Using VASP with PBEsol, I obtained maximum atomic spin moment, maximum gap near the Fermi level and change in volume per atom for 8 point defects in crystals that contain magnesium. These are listed in the table.

| crystal | crystal structure | defect | max. spin moment of an atom (μB) | max. gap near the Fermi level (eV) | change in volume (%) |
|---|---|---|---|---|---|
| BaLi2MgP2O8 | P-3 | Si-doped, cell of 42 atoms | 0.33 | 5.7 | 0.83 |
| MgF2 | Pa-3 | 25% Cu | 0.73 | 3.8 | 1.49 |
| MgZn2O3 | P3m1 | Cu-doped, cell of 36 atoms | 0.56 | 0.5 | -0.20 |
| Mg3Se2S | Imm2 | Cu-doped, cell of 30 atoms | 0.33 | 2.0 | -1.57 |
| MgZn2In2O6 | R3m | 5.56% N | 0.25 | 0.9 | -0.41 |
| MgSnO3 | R32 | 25% Ga | 0.17 | 2.5 | -2.43 |
| MgCrO4 | Cmcm | 16.7% Nb | 0.20 | 2.2 | 1.84 |
| Mg6ZnO7 | C2/m | Sb-doped, cell of 42 atoms | 0.16 | 1.9 | 4.41 |

Of all the crystals, MgF2 with 25% Cu has the largest maximum atomic spin moment, at 0.73 μB, and Sb-doped Mg6ZnO7 has the smallest, at 0.16 μB. Within this set, the maximum gap near the Fermi level does not follow the maximum atomic spin moment in any recognizable manner.